**Results for point defects in crystals that contain phosphorus: distance to the site's neighbours, substitution energy and maximum gap near the Fermi level**

This table holds calculated distance to the site's neighbours, substitution energy and maximum gap near the Fermi level for 8 point defects in crystals that contain phosphorus. The calculations were done in the unnamed code at the PBEsol level.

| crystal | crystal structure | defect | mean distance to neighbours (Å) | substitution energy (eV) | max. gap near the Fermi level (eV) |
|---|---|---|---|---|---|
| Li3P | P6_3/mmc | Sn-doped, +2% biaxial strain in the (0001) plane, cell of 72 atoms | 2.776 | 2.2 | 0.4 |
| AlInAsP | Pmm2 | Se-doped, cell of 32 atoms | 2.639 | 0.5 | 0.9 |
| AlGaInP3 | P3m1 | Cd-doped, +1% biaxial strain in the (0001) plane, cell of 24 atoms | 2.506 | 0.9 | 0.8 |
| Al5In3P8 | Cm | Ga-doped, cell of 32 atoms | 2.375 | 0.4 | 1.4 |
| Ga4AsP3 | Amm2 | Zn-doped, cell of 32 atoms | 2.370 | 0.8 | 1.1 |
| Ga3InP4 | Amm2 | Zn-doped, cell of 32 atoms | 2.324 | 0.3 | 1.1 |
| MgSiP2 | I-42d | Be-doped, cell of 40 atoms | 2.262 | 0.8 | 1.2 |
| ZnSnP2 | I-42d | B-doped, cell of 40 atoms | 2.036 | 1.0 | 1.0 |

Crystals with a higher substitution energy mostly have a smaller maximum gap near the Fermi level. Compare Zn-doped Ga4AsP3 with Se-doped AlInAsP. The substitution energy of Zn-doped Ga4AsP3 is higher (0.8 eV against 0.5 eV), while its maximum gap near the Fermi level is larger (1.1 eV against 0.9 eV), contrary to the tendency. Of the crystals in the table, Sn-doped Li3P has the highest substitution energy (2.2 eV) and Zn-doped Ga3InP4 the lowest (0.3 eV). If we separate the 4 crystals that contain indium from the rest, their mean substitution energy is 0.5 eV, against 1.2 eV for the rest.

Defect energies are given for neutral defects, where atoms are taken from or given to the pure elements.